Using GPAW 26.7.0 and GLLB-SC, the minimum direct gap, effective hole mass and effective electron mass were calculated for 10 crystals that contain silver, as listed in the table below. Before these calculations, all structures had been relaxed with r2SCAN. The mean atomic mass in the table is not a calculated result. It follows directly from the formula.

| crystal | structure | minimum direct gap (eV) | hole mass (mₑ) | electron mass (mₑ) | mean atomic mass (u) |
|---|---|---|---|---|---|
| GaAgTe2 | I-42d | 0.805 | 0.1 | 0.06 | 108.20 |
| GaAgSe2 | I-42d | 1.112 | 0.2 | 0.09 | 83.88 |
| GaAgSeS | I2_12_12_1 | 1.765 | 0.4 | 0.14 | 72.16 |
| Cs2AgSbCl6 | Fm-3m | 3.372 | 0.5 | 0.36 | 70.81 |
| Cs2AgBiCl6 | Fm-3m | 4.238 | 0.5 | 0.38 | 79.54 |
| AgGaS2 | I-42d | 2.305 | 0.5 | 0.18 | 60.43 |
| Ag3SnP7 | P2_1/m | 1.171 | 0.6 | 0.34 | 59.92 |
| YAgTeS | Pmm2 | 1.413 | 0.6 | 0.46 | 89.11 |
| AgBr | Cmcm | 2.049 | 0.8 | 0.19 | 93.89 |
| AgCNO | R3m | 3.882 | 1.4 | 0.72 | 37.47 |

As a rule, the minimum direct gap and the effective electron mass go up together here, though not in every case. It does not hold for AgGaS2 and YAgTeS. Here the crystal with the larger minimum direct gap, AgGaS2 (2.305 eV against 1.413 eV), is also the one whose effective electron mass is smaller (0.18 mₑ against 0.46 mₑ).

For the 4 crystals that contain gallium, the mean minimum direct gap is 1.497 eV, while the other crystals average 2.688 eV. Cs2AgBiCl6 has the largest minimum direct gap in the table, at 4.238 eV, and GaAgTe2 the smallest, at 0.805 eV.